### Density and mean nearest-neighbour distance of crystals that contain nickel

Below are 9 crystals that contain nickel. The density and mean nearest-neighbour distance in the table come from r2SCAN+D3(BJ) calculations run in the unnamed code. The mean atomic mass is given by the composition, so it does not come out of the calculations.

| crystal | structure | mean atomic mass (u) | density (g/cm³) | mean nearest-neighbour distance (Å) |
|---|---|---|---|---|
| Ni2PtSe6 | R-3 | 87.37 | 7.7 | 2.401 |
| NiH12C12N2Cl4 | P-1 | 12.41 | 1.9 | 1.275 |
| NiO2 | P6_3mc | 30.23 | 5.1 | 1.856 |
| NiO2 | CdI2 type | 30.23 | 5.1 | 1.856 |
| NiS2 | CdI2 type | 40.94 | 4.4 | 2.250 |
| NiS2 | P6_3mc | 40.94 | 4.2 | 2.245 |
| NiSe2 | P6_3mc | 72.21 | 6.5 | 2.374 |
| NiPt2Se6 | R-3 | 102.52 | 8.6 | 2.429 |
| NiSe2 | CdI2 type | 72.21 | 6.7 | 2.381 |

There is a tendency for the density to be higher where the mean nearest-neighbour distance is larger. Compare NiS2 (CdI2 type) with NiO2 (P6_3mc): at 2.250 Å against 1.856 Å, the mean nearest-neighbour distance of NiS2 (CdI2 type) is larger, while its density of 4.4 g/cm³ is lower than the 5.1 g/cm³ of NiO2 (P6_3mc). The density ranges from 1.9 g/cm³ for NiH12C12N2Cl4 up to 8.6 g/cm³ for NiPt2Se6.